This table lists the Poisson's ratio, estimated Vickers hardness and minimum optical phonon frequency of 10 crystals of two elements. The values were calculated with GFN1-xTB in tblite.

| crystal | structure | Poisson's ratio | estimated Vickers hardness (GPa) | min. optical phonon at Γ (cm⁻¹) |
|---|---|---|---|---|
| Ge4C | I-4m2 | 0.2929 | 7 | 45 |
| Si9Sn | I-4 | 0.2836 | 7 | 99 |
| SiGe | Pmma | 0.2864 | 6 | 83 |
| Si5Sn | P2/m | 0.2910 | 6 | 42 |
| Si3Ge7 | Cm | 0.2867 | 6 | 62 |
| Ge7Sn | P-43m | 0.3110 | 5 | 52 |
| Si5Sn | Cmc2_1 | 0.3214 | 4 | 34 |
| Si5Sn3 | Pm | 0.3291 | 4 | 26 |
| Si3Sn | Fmm2 | 0.3464 | 4 | 74 |
| SiSn | P-3m1 | 0.3724 | 2 | 27 |

Among these crystals, the minimum optical phonon frequency is highest for Si9Sn, with 99 cm⁻¹. It is lowest for Si5Sn3, with 26 cm⁻¹. Crystals with a higher minimum optical phonon frequency tend to have a lower Poisson's ratio. This is a general trend and not a strict rule. The trend does not hold for Si3Sn and Si5Sn (P2/m). Si3Sn has a minimum optical phonon frequency of 74 cm⁻¹, while Si5Sn (P2/m) has 42 cm⁻¹. However, Si3Sn has a Poisson's ratio of 0.3464, which is higher than the 0.2910 of Si5Sn (P2/m).